Calculated minimum direct gaps, crystals that contain oxygen

The following table holds minimum direct gaps of 13 crystals that contain oxygen, as computed with WC in Elk. The structures come from an earlier relaxation with PBE, a different method from the one used here. Mean atomic mass needs no calculation. The formula fixes it.

```
crystal             minimum direct gap (eV)  mean atomic mass (u)
ZrO2 (P4_2/nmc)                         4.1                 41.07
ZrO2 (fluorite)                         3.6                 41.07
HfO2 (fluorite)                         3.6                 70.16
ZrO2 (rutile)                           3.5                 41.07
MgO (P6_3/mmc)                          3.2                 20.15
Ba2SnO4 (I4/mmm)                        2.7                 65.34
Ba2TaBiO6 (R-3)                         2.6                 76.06
AlGaCu2O4 (P-3m1)                       1.9                 35.97
TiO2 (fluorite)                         1.7                 26.62
ZrTiPb2O6 (P4/mmm)                      1.7                 64.95
WO3 (ReO3 type)                         1.6                 57.96
GeO2 (rutile)                           1.1                 34.88
SnO2 (P4_2/nmc)                         0.7                 50.24
```

In this table the mean atomic mass and the minimum direct gap show no clear relation. Among these crystals, ZrO2 (P4_2/nmc) shows the largest minimum direct gap (4.1 eV), while SnO2 shows the smallest (0.7 eV). The 4 crystals that contain zirconium have a mean minimum direct gap of 3.2 eV. The others average 2.1 eV.